## Computed distance to the site's neighbours, substitution energy and change in volume per atom across gallium-doped crystals

The table lists distance to the site's neighbours, substitution energy and change in volume per atom for 11 gallium-doped crystals, all calculated with MACE-MPA-0 in MACE 0.3.16.

```
crystal	crystal structure	defect	mean distance to neighbours (Å)	substitution energy (eV)	change in volume (%)
Ge2SiN4	R3m	Ga-doped, cell of 28 atoms	2.05	1.916	1.61
KMgF3	cubic perovskite	Ga-doped, cell of 40 atoms	1.96	4.367	1.38
HfGeO4	Cmmm	Ga-doped, cell of 24 atoms	2.04	0.463	1.15
AlN	rock salt	Ga-doped, cell of 54 atoms	2.06	2.974	0.85
Si4Ge3C	R3m	Ga-doped, +3% biaxial strain in the (111) plane, cell of 32 atoms	2.10	-0.071	0.74
Si7Ge	R3m	Ga-doped, cell of 32 atoms	2.39	0.351	0.68
Al2AsP	P-4m2	Ga-doped, cell of 32 atoms	2.44	0.348	0.11
Ti2Si3Ge	P2	Ga-doped, cell of 36 atoms	2.72	0.167	-0.11
Sc2Al	P6_3/mmc	Ga-doped, cell of 36 atoms	3.08	-0.429	-0.18
MgMnTe2	P-4m2	Ga-doped, cell of 32 atoms	2.76	1.264	-0.67
InPt3	Cu3Au type	Ga-doped, cell of 32 atoms	2.82	-0.154	-0.99
```

The highest substitution energy in the table is that of Ga-doped KMgF3 (4.367 eV), the lowest that of Ga-doped Sc2Al (-0.429 eV). Most crystals with a larger distance to the site's neighbours have a lower substitution energy, but the trend is not strict.

The trend fails for Ga-doped MgMnTe2 and Ga-doped Si4Ge3C. Although the distance to the site's neighbours of Ga-doped MgMnTe2 is larger (2.76 Å, against 2.10 Å), its substitution energy is higher, at 1.264 eV against -0.071 eV. Ga-doped HfGeO4 and Ga-doped AlN have nearly the same distance to the site's neighbours (2.04 Å and 2.06 Å) but clearly different substitution energies (0.463 eV and 2.974 eV). Defects are neutral. Energies refer to atoms exchanged with the pure elements.